### Calculated minimum direct gaps of crystals that contain scandium

For 8 crystals that contain scandium, the table gives the minimum direct gaps obtained from B3LYP calculations in the unnamed plane-wave code. All calculations start from structures previously relaxed with PBE. Mean atomic masses in the table follow directly from the formulas and are not results of the calculations. Some of these crystals exist only on paper, and calculations like these do not tell whether all of them can be made.

```
crystal            mean atomic mass (u)  minimum direct gap (eV)
ScNbPb2O6 (Pmm2)                     65                    3.939
Sc2Si2O7 (C2/m)                      23                    6.669
ScInSiGeO7 (P1)                      34                    5.139
ScIn5N6 (Pmm2)                       59                    1.474
Y2Sc2AlIn3N8 (P2)                    47                    2.523
ScInN2 (R-3m)                        47                    2.801
Sc2O3 (P-3m1)                        28                    5.925
Sc2Ge2Te5 (Cm)                       97                    2.166
```

In general, a higher mean atomic mass goes with a smaller minimum direct gap in this table. Compare ScNbPb2O6 and Y2Sc2AlIn3N8. Although the mean atomic mass of ScNbPb2O6 is higher (65 u against 47 u), its minimum direct gap (3.939 eV) is larger than the 2.523 eV of Y2Sc2AlIn3N8. Of the entries, 4 contain oxygen, and their mean minimum direct gap is 5.418 eV, compared with 2.241 eV for the remaining crystals. At 6.669 eV, the minimum direct gap of Sc2Si2O7 is the largest in the set. That of ScIn5N6, 1.474 eV, is the smallest.